Calculated lattice parameter a, maximum zone-centre phonon frequency without LO shift and minimum optical phonon frequency of crystals with the wurtzite structure

This entry collects calculated values of the lattice parameter a, maximum zone-centre phonon frequency without LO shift and minimum optical phonon frequency for 12 crystals with the wurtzite structure. All calculations were carried out in MACE 0.3.16 at the MACE-MPA-0 level.

```
crystal,a (Å),"max. phonon at Γ, no LO shift (cm⁻¹)",min. optical phonon at Γ (cm⁻¹)
GePb,4.4891,161,28.68
CuH,2.8075,1119,89.55
GaP,3.8946,349,83.64
CdO,3.6842,422,55.08
GeSn,4.3130,190,48.47
AgH,3.1788,960,59.77
MoN,2.9560,564,86.05
CdS,4.2039,274,40.04
CdSe,4.4124,164,34.81
AlSb,4.3927,278,52.93
AlP,3.8792,397,108.83
GeC,3.2625,677,143.66
```

For most pairs of crystals in the table, the one with the larger lattice parameter a has the lower maximum zone-centre phonon frequency without LO shift. The tendency does not hold for AgH and MoN. With a lattice parameter a of 3.1788 Å, AgH exceeds MoN (2.9560 Å) in this respect, but its maximum zone-centre phonon frequency without LO shift of 960 cm⁻¹ is higher than that of MoN, which is 564 cm⁻¹. In the series CdO 3.6842 Å, CdS 4.2039 Å, CdSe 4.4124 Å, in which one element is replaced by the next member of its group, the lattice parameter a increases at every step. The lattice parameter a ranges from 2.8075 Å for CuH to 4.4891 Å for GePb.